### Crystals that contain phosphorus, calculated formation energy and estimated Vickers hardness

The following table contains calculated formation energy and estimated Vickers hardness for 9 crystals that contain phosphorus. The calculations used SevenNet-0 as implemented in SevenNet. The calculations do not indicate which of these crystals can actually be made, and certain of them have been described only in theory.

| crystal | formation energy (eV/atom) | estimated Vickers hardness (GPa) |
|---|---|---|
| In5Sb2P3 (I-4m2) | -0.14 | 2.18 |
| In4Sb2AsP (Pc) | -0.14 | 1.82 |
| In3SbAsP (P3m1) | -0.16 | 2.07 |
| In2AsP (R3m) | -0.22 | 3.36 |
| GaIn6P7 (R3m) | -0.23 | 4.41 |
| Ga2InP3 (I-4m2) | -0.34 | 4.31 |
| Ga6SbAsP4 (Cm) | -0.34 | 4.20 |
| Al3SbAsP (Cm) | -0.42 | 4.21 |
| Al2AsP (P3m1) | -0.57 | 5.39 |

The 6 crystals that contain indium have a mean formation energy of -0.21 eV/atom, the others a mean of -0.44 eV/atom. Where the formation energy is higher, the estimated Vickers hardness is mostly lower. Contrary to this tendency, the estimated Vickers hardness of GaIn6P7 (4.41 GPa) is higher than that of Al3SbAsP (4.21 GPa), even though the formation energy of GaIn6P7 (-0.23 eV/atom) is higher than that of Al3SbAsP (-0.42 eV/atom).